Change in volume per atom and distance to the site's neighbours for a set of point defects in crystals that contain zinc

The table lists the change in volume per atom and distance to the site's neighbours of 12 point defects in crystals that contain zinc, calculated with MACE-MPA-0 in MACE 0.3.16.

```
crystal	crystal structure	defect	change in volume (%)	mean distance to neighbours (Å)
Mg5Zn3O8	R3m	12.5% F	9.85	2.4003
LaZnSbO	P4/nmm	S-doped, cell of 32 atoms	3.08	2.6503
MgZn3Hg2S6	Cm	Cd-doped, cell of 24 atoms	2.20	2.5365
Zn5CdO6	P3m1	6.67% In	2.16	2.1086
MnZn4Se5	R3m	20% Br	0.92	2.6954
MgZn2O3	P6_3mc	Mn-doped, cell of 36 atoms	0.84	2.0806
Mg3Zn3SeS5	P3m1	20% P	0.78	2.4582
HfZnAl4N6	Cm	5.56% O	0.69	2.1360
ZnCd6Te7	Cm	8.33% In	0.54	2.8802
ZnSiO3	R3m	Ga-doped, cell of 35 atoms	-0.13	2.0468
Zn2Cd2HgS5	R3m	Cu-doped, cell of 40 atoms	-0.32	2.3918
Zn2TeS	R3m	Br-doped, cell of 28 atoms	-0.48	2.7250
```

Change in volume per atom varies independently of distance to the site's neighbours across the listed crystals, as far as the table shows. The distance to the site's neighbours of ZnCd6Te7 with 8.33% In, 2.8802 Å, is the maximum of the set. The minimum, 2.0468 Å, belongs to Ga-doped ZnSiO3. The 5 crystals that contain oxygen have a mean distance to the site's neighbours of 2.2573 Å, against 2.5462 Å for the remainder.